I calculated bulk modulus and shear modulus for 9 crystals of space group Pm with PET-OMat-S, using UPET. The results are collected in the table below.

| crystal | bulk modulus (GPa) | shear modulus (GPa) |
|---|---|---|
| Al3Ga4InSb4As4 | 50.8 | 30.42 |
| Ga3In3SbAsP4 | 57.6 | 32.62 |
| Ni3Pd2PtSiGe2 | 164.3 | 45.62 |
| Hf3PtSi4 | 135.0 | 49.56 |
| Sc2AlGaN4 | 148.7 | 54.21 |
| Fe3Co2Ni6Pd | 173.2 | 76.88 |
| Fe3CoNi4 | 161.3 | 100.84 |
| TiV3Co4Si4 | 195.3 | 102.01 |
| Fe3NiB4 | 257.9 | 141.37 |

The highest shear modulus in the table belongs to Fe3NiB4 (141.37 GPa), the lowest to Al3Ga4InSb4As4 (30.42 GPa). On the whole, a higher shear modulus goes with a higher bulk modulus in this table. An exception is Sc2AlGaN4: its shear modulus (54.21 GPa) is higher than that of Ni3Pd2PtSiGe2 (45.62 GPa), yet its bulk modulus (148.7 GPa) is lower than that of Ni3Pd2PtSiGe2 (164.3 GPa).